Calculated values of band gap, electron affinity and ionisation energy are reported here for 11 films that contain magnesium. All calculations used LDA as implemented in CP2K 2026.2. Structures used here come from an earlier relaxation with PBE.

| crystal | crystal structure | film | band gap (eV) | electron affinity (eV) | ionisation energy (eV) |
|---|---|---|---|---|---|
| Mg5ZnO6(100) | C2/m | 19.2 Å | 3.0 | 2.30 | 5.29 |
| MgPbSeS(11-20) | R3m | 4.0 Å | 2.3 | 3.26 | 5.53 |
| Mg2ZnO3(001) | Immm | 9.1 Å | 1.1 | 3.44 | 4.57 |
| MgGeN2(010) | Pna2_1 | 16.6 Å | 2.1 | 3.71 | 5.79 |
| MgTe(10-10) | wurtzite | 8.0 Å | 2.3 | 3.86 | 6.18 |
| Mg6Te2SeS3(10-10) | P31m | 12.8 Å | 2.3 | 3.93 | 6.21 |
| Mg2SiSnN4(100) | I-4 | 4.7 Å | 0.6 | 4.15 | 4.75 |
| MgZnSe2(11-20) | R3m | 12.4 Å | 1.8 | 4.18 | 6.00 |
| MgHg2Te2Se(100) | I-4m2 | 4.6 Å | 1.3 | 4.36 | 5.64 |
| MgSnN2(11-20) | P-6m2 | 3.7 Å | 0.3 | 4.86 | 5.15 |
| MgZnF4(100) | P-42_1m | 9.5 Å | 4.3 | 5.06 | 9.36 |

The highest ionisation energy in the table belongs to MgZnF4(100) (9.36 eV), the lowest to Mg2ZnO3(001) (4.57 eV). A larger band gap mostly goes with a higher ionisation energy in this table.

Mg5ZnO6(100) and MgZnSe2(11-20) do not follow this tendency. Mg5ZnO6(100) has the larger band gap (3.0 eV against 1.8 eV), but its ionisation energy is lower (5.29 eV against 6.00 eV). The comparison of MgPbSeS(11-20) with MgGeN2(010) runs against the tendency too: band gap is 2.3 eV for MgPbSeS(11-20) and 2.1 eV for MgGeN2(010), so MgPbSeS(11-20) has the larger band gap, but ionisation energy is 5.53 eV for MgPbSeS(11-20) and 5.79 eV for MgGeN2(010), which makes it lower for MgPbSeS(11-20).